Calculated longitudinal speed of sound, mean nearest-neighbour distance, elastic constant C11 and shear modulus for crystals that contain zinc

The table below lists the longitudinal speed of sound, mean nearest-neighbour distance, elastic constant C11 and shear modulus of 7 crystals that contain zinc, calculated with HSE06 in the unnamed plane-wave code.

| crystal | longitudinal speed of sound (km/s) | mean nearest-neighbour distance (Å) | C11 (GPa) | shear modulus (GPa) |
|---|---|---|---|---|
| Zn2Sn (antifluorite) | 3.209 | 2.7766 | 58.65 | 9.15 |
| HfZn3Ga3 (R-3m) | 4.409 | 2.7733 | 177.04 | 49.71 |
| ZnSnO3 (R3c) | 6.726 | 2.0056 | 339.46 | 86.13 |
| Y3Zn2Ag (P4/mmm) | 4.288 | 3.1105 | 94.95 | 34.86 |
| Y3ZnN (Pm-3m) | 5.737 | 2.5844 | 173.93 | 66.30 |
| Zn2Ge (antifluorite) | 4.074 | 2.6079 | 91.77 | 26.28 |
| Zn2SiSnO6 (R3) | 7.752 | 1.8607 | 427.73 | 112.16 |

Y3Zn2Ag has the largest mean nearest-neighbour distance in the table, at 3.1105 Å, and Zn2SiSnO6 the smallest, at 1.8607 Å. A higher longitudinal speed of sound tends to come with a smaller mean nearest-neighbour distance in this table. It does not hold for HfZn3Ga3 and Zn2Ge. Here the crystal with the higher longitudinal speed of sound, HfZn3Ga3 (4.409 km/s against 4.074 km/s), is also the one whose mean nearest-neighbour distance is larger (2.7733 Å against 2.6079 Å).